For 15 sheets that contain selenium, the table gives the mean nearest-neighbour distance and energy above the bulk as calculated with PBE+D3(BJ) using the unnamed plane-wave code.

| crystal | form | mean nearest-neighbour distance (Å) | energy above the bulk (J/m²) |
|---|---|---|---|
| ZrTiTeSe3 | 3 layers | 2.620 | 0.53 |
| BiSb3Te5Se | 2 layers | 2.970 | 0.45 |
| AgBiP2Se6 | 2 layers | 2.338 | 0.38 |
| Hf3SnSe2S6 | single layer | 2.575 | 0.37 |
| Hg3AsSe3SI | 2 layers | 2.525 | 0.44 |
| Hf2Te2SeS | 4 layers | 2.671 | 0.46 |
| Bi2Sb2Te5Se | single layer | 2.989 | 0.44 |
| Bi2Sb4Te7Se2 | single layer | 2.972 | 0.43 |
| ZrTiTe2Se2 | single layer | 2.654 | 0.53 |
| TiSnSe4 | 2 layers | 2.590 | 0.44 |
| PtSeS | 3 layers | 2.448 | 0.75 |
| In2SeS | 2 layers | 2.569 | 0.30 |
| Al2SeS | 3 layers | 2.383 | 0.29 |
| InSe | single layer | 2.661 | 0.31 |
| As2Se3 | 2 layers | 2.530 | 0.53 |

No clear link between the mean nearest-neighbour distance and the energy above the bulk appears in these data.